## Band gap, density, mean nearest-neighbour distance and formation energy for crystals that contain tellurium

Below you will find 10 crystals that contain tellurium. Their band gap, density, mean nearest-neighbour distance and formation energy were computed with PBE in CP2K 2026.2.

| crystal | band gap (eV) | density (g/cm³) | mean nearest-neighbour distance (Å) | formation energy (eV/atom) |
|---|---|---|---|---|
| Ca4TeSe3 (Cm) | 2.498 | 2.855 | 2.883 | -1.6896 |
| Pb5Te4Se (I4/mmm) | 0.574 | 7.849 | 3.204 | -0.4319 |
| Bi2Te2O (P4/nmm) | 0.464 | 7.768 | 2.769 | -0.4653 |
| Cd3Te2S (I-4m2) | 0.453 | 5.269 | 2.742 | -0.4978 |
| Cd4TeS3 (Amm2) | 0.183 | 4.838 | 2.620 | -0.5723 |
| BaSrTi2Te6 (P-6m2) | 0.000 | 5.584 | 2.992 | -1.0323 |
| Hf2Sn2TeSe2S5 (P1) | 0.000 | 5.508 | 2.581 | -0.8367 |
| ZnSn2Te3 (P-3m1) | 0.000 | 6.314 | 3.072 | -0.2875 |
| Cd8TeSe3S4 (P3m1) | 0.000 | 4.969 | 2.630 | -0.6019 |
| Sn2Pb2TeSeS2 (Pmm2) | 0.000 | 6.312 | 2.919 | -0.4346 |

Knowing the mean nearest-neighbour distance of one of these crystals tells you little about its band gap.

Keep in mind that PBE usually gives band gaps that are smaller than the measured values.